We compute the density and mean nearest-neighbour distance of 10 crystals of space group Fd-3m with SevenNet-0, using SevenNet, and collect the results in the table below. We obtain the mean atomic mass from the chemical formula, not from the calculations.

| crystal | density (g/cm³) | mean atomic mass (u) | mean nearest-neighbour distance (Å) |
|---|---|---|---|
| Pd | 11.2 | 106.42 | 2.7066 |
| Co | 8.6 | 58.93 | 2.4281 |
| Os2As2O7 | 8.2 | 58.39 | 2.0387 |
| Pb2As2O7 | 7.8 | 61.48 | 2.0568 |
| Y2Hf2O7 | 7.4 | 58.80 | 2.1307 |
| Cu3O4 | 5.9 | 36.38 | 1.9539 |
| SnSe2 | 5.4 | 92.22 | 2.7502 |
| Y2Si2O7 | 5.0 | 31.45 | 1.9128 |
| Ti2C | 4.4 | 35.91 | 2.1136 |
| Ge3P4 | 4.2 | 48.83 | 2.4140 |

The table spans density values between 4.2 g/cm³, for Ge3P4, and 11.2 g/cm³, for Pd. The density and the mean atomic mass follow a common trend: where the density is higher, the mean atomic mass is usually higher too. Compared with SnSe2, Os2As2O7 has a higher density (8.2 g/cm³ against 5.4 g/cm³), yet a lower mean atomic mass (58.39 u against 92.22 u), contrary to the trend. SnSe2 contains heavier atoms than Os2As2O7 yet has the lower density. The reason is the space each atom occupies, 28.14 Å³ for SnSe2 against 11.82 Å³ for Os2As2O7, because density is the mean atomic mass divided by this volume. We find a further counterexample in Y2Si2O7 and Ge3P4. With 5.0 g/cm³, Y2Si2O7 has the higher density, while Ge3P4 reaches 4.2 g/cm³. The mean atomic mass of Y2Si2O7, however, is lower, at 31.45 u compared with 48.83 u for Ge3P4. Although the atoms of Ge3P4 are heavier, Ge3P4 is the less dense of the two because they take up more room: its volume per atom is 19.49 Å³, against 10.37 Å³ for Y2Si2O7. Density is the mean atomic mass divided by the volume per atom.